Volume per atom and density across elemental crystals

For 18 elemental crystals, the volume per atom and density were calculated with LDA using the unnamed code, and the results are collected below.

| crystal | structure | volume per atom (Å³) | density (g/cm³) |
|---|---|---|---|
| C | P-1 | 8.7 | 2.3 |
| Al | Pm-3m | 19.3 | 2.3 |
| Si | fcc | 13.9 | 3.4 |
| Ge | diamond | 22.2 | 5.4 |
| Ge | P6_3/mmc | 22.2 | 5.4 |
| Ge | Cmcm | 17.9 | 6.7 |
| Mo | diamond | 21.6 | 7.4 |
| Te | fcc | 26.4 | 8.0 |
| Ni | Pm-3n | 10.2 | 9.5 |
| Ni | hcp | 10.1 | 9.7 |
| Fe | hcp | 9.6 | 9.7 |
| Ni | P6_3/mmc | 10.0 | 9.7 |
| Co | fcc | 9.6 | 10.2 |
| Pb | Pm-3n | 29.9 | 11.5 |
| Ta | P1 | 17.7 | 17.0 |
| W | P6_3/mmc | 15.7 | 19.4 |
| Re | P-1 | 14.3 | 21.6 |
| Os | hcp | 13.7 | 23.1 |

- The largest volume per atom belongs to Pb, and the smallest to C.
- In this table, the volume per atom and the density show no clear relation.
- Density is the mean atomic mass divided by the volume per atom. With the mass in u and the volume in Å³, multiplying the ratio by 1.6605 gives g/cm³.
- For the 3 crystals that contain nickel, the mean volume per atom is 10.1 Å³, while the other crystals average 17.5 Å³.

Measured volumes are usually a bit larger than those from LDA, so densities from LDA are usually a bit too high.